Crystals with the rutile structure: density, lattice parameter a and band gap

The table lists the density, lattice parameter a and band gap of 16 crystals with the rutile structure, calculated with WC in SIESTA 5.4.2.

| crystal | density (g/cm³) | a (Å) | band gap (eV) |
|---|---|---|---|
| PbO2 | 8.966 | 5.0472 | 0.0 |
| VO2 | 4.739 | 4.5414 | 0.0 |
| MgH2 | 1.442 | 4.4618 | 3.4 |
| SnO2 | 6.629 | 4.8075 | 0.3 |
| CaBr2 | 3.344 | 6.7465 | 4.3 |
| SiO2 | 4.201 | 4.2029 | 5.2 |
| CdF2 | 5.570 | 5.0442 | 2.8 |
| PdF2 | 5.972 | 4.8065 | 0.0 |
| ZrO2 | 5.339 | 4.8531 | 3.5 |
| GeO2 | 5.973 | 4.4594 | 0.9 |
| NiF2 | 4.893 | 4.6333 | 1.1 |
| TiO2 | 4.253 | 4.5961 | 1.8 |
| RuO2 | 7.094 | 4.4776 | 0.0 |
| RuSe2 | 7.035 | 5.6465 | 0.0 |
| RuS2 | 5.316 | 5.3240 | 0.0 |
| CaCl2 | 2.189 | 6.3526 | 5.2 |

Across this table, lattice parameter a and density are not clearly related. The mean lattice parameter a is 4.6231 Å among the 8 crystals that contain oxygen and 5.3769 Å among the rest. At 6.7465 Å, the lattice parameter a of CaBr2 is the largest in the table. At 4.2029 Å, that of SiO2 is the smallest.